The band gap and electron affinity in this table came from RPBE calculations run in SIESTA, one for each of the 10 films that contain oxygen. We did not relax the structures in these runs. That had been done beforehand with PBEsol.

```
crystal           crystal structure    film  band gap (eV)  electron affinity (eV)
NbVO5(010)                       Cm   3.7 Å            2.2                    4.20
AlInO3(010)                      Cc   6.1 Å            2.2                    4.12
InCu3O2(0001)                  R-3m  13.0 Å            0.3                    3.78
HfSnO4(010)                  P2_1/m   6.9 Å            2.9                    3.66
Ti3Zn2O8(0001)                 R-3m   4.7 Å            2.7                    3.56
YCrO3(100)                     Pnma  11.1 Å            0.6                    3.15
HfTiO4(100)                    C2/m   5.0 Å            2.7                    2.84
Mg4ZnO5(001)                   Immm  14.9 Å            2.0                    2.10
LaCuSeO(100)                 P4/nmm   6.0 Å            1.1                    1.87
LaMg2TaO6(11-20)                R-3   8.4 Å            3.5                    1.74
```

Between band gap and electron affinity we found no clear relation in this table. The largest band gap in the table belonged to LaMg2TaO6(11-20) (3.5 eV), and the smallest band gap belonged to InCu3O2(0001) (0.3 eV).